**Calculated surface energy, electron affinity and minimum direct gap for films that contain chlorine**

The table below lists the calculated surface energy, electron affinity and minimum direct gap of 13 films that contain chlorine. All values were obtained with PBEsol in GPAW.

```
crystal          crystal structure    film  surface energy (J/m²)  electron affinity (eV)  minimum direct gap (eV)
Ga2AsCl(100)                Pmn2_1   6.0 Å                   0.35                     4.7                     1.09
LiAgCl2(10-10)                R-3m   6.5 Å                   0.28                     4.6                     1.26
Rb2TiCl6(111)                Fm-3m  17.1 Å                   0.07                     4.5                     2.19
Mg2BrCl3(11-20)              P-6m2   4.3 Å                   0.07                     3.4                     3.66
NaAgBrCl(11-20)                R3m   8.1 Å                   0.25                     3.2                     2.35
Li4PCl(11-20)                 R-3m   8.4 Å                   0.42                     2.6                     1.35
LiCl(110)                rock salt   5.4 Å                   0.42                     1.7                     4.67
Sr2CN2Cl2(010)                C2/m   8.5 Å                   0.44                     1.6                     3.33
BaCl2(001)                    Pnma   9.4 Å                   0.27                     1.6                     5.29
K2BrCl(11-20)                 R-3m   4.5 Å                   0.22                     1.5                     4.35
SrClF(11-20)              P6_3/mmc   6.2 Å                   0.61                     1.4                     4.79
KCl(001)                 rock salt  18.7 Å                   0.13                     1.2                     5.05
BaClF(100)                  P4/nmm   6.5 Å                   0.49                     1.1                     4.70
```

The minimum direct gap ranges from 1.09 eV for Ga2AsCl(100) to 5.29 eV for BaCl2(001). Crystals with a larger electron affinity tend, on the whole, to have a smaller minimum direct gap. The trend fails for BaCl2(001) against BaClF(100): BaCl2(001) leads in electron affinity (1.6 eV against 1.1 eV), but its minimum direct gap is larger (5.29 eV against 4.70 eV).